**Comparing distance to the site's neighbours, change in volume per atom and maximum atomic spin moment across point defects in crystals that contain aluminium**

All of the numbers in the following table come from calculations with PBEsol, run in the unnamed code. They give the distance to the site's neighbours, change in volume per atom and maximum atomic spin moment of 13 point defects in crystals that contain aluminium.

\begin{tabular}{lrrrrr}
\hline
crystal & crystal structure & defect & mean distance to neighbours (Å) & change in volume (\%) & max. spin moment of an atom (μB) \\
\hline
Al4Bi2O9 & Pbam & Ti-doped, cell of 30 atoms & 1.967 & -1.224 & 0.567 \\
Al2Pt & antifluorite & Mn-doped, cell of 24 atoms & 2.470 & -0.838 & 1.246 \\
Al3Fe5 & Im-3m & Si-doped, cell of 32 atoms & 2.385 & -0.758 & 2.173 \\
EuAl2GaAs & P3m1 & Si-doped, cell of 30 atoms & 2.792 & -0.565 & 6.683 \\
AlRu & CsCl type & Mn-doped, cell of 32 atoms & 2.551 & -0.291 & 2.466 \\
TaAlO4 & Pbcn & W-doped, cell of 48 atoms & 1.976 & -0.204 & 0.361 \\
MnAl & P4/mmm & 10\% Ga & 2.628 & -0.066 & 2.307 \\
AlPt & P2\_13 & 6.25\% Mn & 2.649 & 0.039 & 3.226 \\
AlN & wurtzite & Ni-doped, cell of 72 atoms & 1.936 & 0.131 & 1.610 \\
Sr2AlMoO6 & Fm-3m & Ta-doped, cell of 40 atoms & 1.975 & 0.690 & 0.525 \\
InAlN2 & Cm & C-doped, cell of 36 atoms & 2.056 & 0.767 & 0.297 \\
Al2O3 & R-3c & Ru-doped, cell of 70 atoms & 2.023 & 0.981 & 0.656 \\
ScAlO3 & R3c & 25\% Pb & 2.323 & 11.231 & 0.146 \\
\hline
\end{tabular}

The distance to the site's neighbours and the maximum atomic spin moment generally go up together here: where the distance to the site's neighbours is larger, the maximum atomic spin moment is usually larger too. The comparison of ScAlO3 with 25% Pb with Ni-doped AlN goes against the trend. Although ScAlO3 with 25% Pb has the larger distance to the site's neighbours of the two, 2.323 Å rather than 1.936 Å, its maximum atomic spin moment is smaller: 0.146 μB against 1.610 μB. Among the crystals listed, 5 contain oxygen. Their distance to the site's neighbours averages 2.053 Å, compared with 2.433 Å for the others.